**Crystals of space group Pm: bulk modulus, Young's modulus and minimum optical phonon frequency**

For 15 crystals of space group Pm, the table lists bulk modulus, Young's modulus and minimum optical phonon frequency as calculated at the PET-OMat-S level in UPET.

| crystal | bulk modulus (GPa) | Young's modulus (GPa) | min. optical phonon at Γ (cm⁻¹) |
|---|---|---|---|
| Si5Sn3 | 57.9 | 79 | 12 |
| Cd3HgSe2S2 | 47.6 | 42 | 27 |
| NiPd3Pt2Si3 | 182.1 | 124 | 53 |
| Pt5IrSi5Ge | 175.2 | 162 | 55 |
| ZrNiPt2Ge4 | 119.9 | 66 | 55 |
| Al8As5P3 | 72.3 | 105 | 61 |
| CoPd2PtSi4 | 159.9 | 173 | 79 |
| HfTaW2Si4 | 196.2 | 246 | 79 |
| HfNiPd2Si4 | 134.8 | 114 | 80 |
| TiNiIr2Si4 | 136.9 | 55 | 81 |
| Zr3CoNi4Si4 | 160.9 | 178 | 82 |
| PdRu3Ge4 | 164.3 | 195 | 87 |
| Co6NiRh | 152.6 | 237 | 88 |
| Co3PdGe4 | 144.8 | 153 | 97 |
| ZrHfTa2Si4 | 165.1 | 252 | 112 |

- I see a general tendency for bulk modulus and Young's modulus to increase together.
- The tendency does not hold for NiPd3Pt2Si3 and Co6NiRh. Although NiPd3Pt2Si3 has the higher bulk modulus, 182.1 GPa compared with 152.6 GPa, its Young's modulus of 124 GPa is lower than the 237 GPa of Co6NiRh.
- Of all entries, HfTaW2Si4 shows the highest bulk modulus (196.2 GPa) and Cd3HgSe2S2 the lowest (47.6 GPa).